### Work function, density of states near the Fermi level, mean nearest-neighbour distance and surface energy in a set of films with (010) faces

What follows is a table of 12 films with (010) faces with their work function, density of states near the Fermi level, mean nearest-neighbour distance and surface energy. None of the values is measured. All were calculated at the PBE level using Quantum ESPRESSO 7.5.

<table>
<tr><th>crystal</th><th>crystal structure</th><th>film</th><th>work function (eV)</th><th>DOS within 0.2 eV of the Fermi level (states/eV per atom)</th><th>mean nearest-neighbour distance (Å)</th><th>surface energy (J/m²)</th></tr>
<tr><td>CoAuSi2(010)</td><td>Pmn2_1</td><td>11.0 Å</td><td>4.806</td><td>0.3</td><td>2.3412</td><td>1.17</td></tr>
<tr><td>NiPdSi2(010)</td><td>Pmc2_1</td><td>17.8 Å</td><td>4.295</td><td>0.4</td><td>2.3493</td><td>1.70</td></tr>
<tr><td>TiSi(010)</td><td>Pnma</td><td>11.0 Å</td><td>3.935</td><td>0.6</td><td>2.4619</td><td>1.92</td></tr>
<tr><td>MnIrSi(010)</td><td>Pnma</td><td>3.9 Å</td><td>4.633</td><td>0.8</td><td>2.4454</td><td>2.09</td></tr>
<tr><td>Hf4CN(010)</td><td>Cmmm</td><td>7.6 Å</td><td>3.465</td><td>0.8</td><td>2.2335</td><td>2.12</td></tr>
<tr><td>NbWSi4(010)</td><td>Cmmm</td><td>12.1 Å</td><td>4.304</td><td>0.4</td><td>2.5722</td><td>2.12</td></tr>
<tr><td>FeCo(010)</td><td>Cmmm</td><td>16.1 Å</td><td>4.906</td><td>0.9</td><td>2.4348</td><td>2.25</td></tr>
<tr><td>WMoSi4(010)</td><td>Pmmn</td><td>3.9 Å</td><td>4.492</td><td>1.2</td><td>2.5108</td><td>2.34</td></tr>
<tr><td>HfCo2WSi2(010)</td><td>Pmc2_1</td><td>14.1 Å</td><td>3.838</td><td>0.7</td><td>2.3959</td><td>2.74</td></tr>
<tr><td>PtRu2(010)</td><td>Immm</td><td>9.6 Å</td><td>4.995</td><td>1.3</td><td>2.6332</td><td>2.79</td></tr>
<tr><td>Ta2NbCN2(010)</td><td>Amm2</td><td>4.6 Å</td><td>4.379</td><td>1.0</td><td>2.0070</td><td>3.19</td></tr>
<tr><td>Ta2WCN2(010)</td><td>Amm2</td><td>4.6 Å</td><td>4.306</td><td>1.0</td><td>2.0056</td><td>3.24</td></tr>
</table>

If we compare the density of states near the Fermi level with the surface energy, we find that the two rise together for the most part. The tendency does not always hold. For FeCo(010) the density of states near the Fermi level is 0.9 states/eV per atom, for HfCo2WSi2(010) it is 0.7 states/eV per atom. The surface energy of FeCo(010) is 2.25 J/m², which is lower than the 2.74 J/m² of HfCo2WSi2(010). Among the crystals, 7 contain silicon. Their mean density of states near the Fermi level is 0.6 states/eV per atom, whereas that of the others is 1.0 states/eV per atom.